# Computed minimum direct gaps, crystals of four elements

Here we list 9 crystals of four elements together with their minimum direct gaps. The values are results of mBJ calculations that we run in VASP 6.6.1. We relax the crystal structures with PBEsol before these calculations. The mean atomic mass needs no calculation, since the formula fixes it.

| crystal | structure | minimum direct gap (eV) | mean atomic mass (u) |
|---|---|---|---|
| ZrSi2GeO8 | Pm | 2.80 | 29.0 |
| ZnAlGaO4 | Imma | 5.17 | 32.3 |
| GaInB2N4 | I-4 | 3.85 | 32.8 |
| CsLiNiF6 | F-43m | 4.08 | 34.7 |
| ScGa2InO6 | P3m1 | 4.11 | 39.5 |
| Zn3In2GeO8 | Cm | 2.51 | 44.7 |
| InGaZnO4 | Imma | 3.72 | 44.8 |
| TaNbAg2O6 | Amm2 | 2.41 | 58.6 |
| NaAuRe2O8 | I-4 | 1.76 | 60.0 |

At the top of the range for minimum direct gap stands ZnAlGaO4 with 5.17 eV. At the bottom stands NaAuRe2O8 with 1.76 eV. In most cases, a larger minimum direct gap goes together with a lower mean atomic mass. The tendency does not hold for ScGa2InO6 and ZrSi2GeO8. With 4.11 eV against 2.80 eV, ScGa2InO6 has the larger minimum direct gap, yet its mean atomic mass (39.5 u) is higher than that of ZrSi2GeO8 (29.0 u). On average, the minimum direct gap comes to 4.21 eV for the 4 crystals that contain gallium and to 2.71 eV for the rest.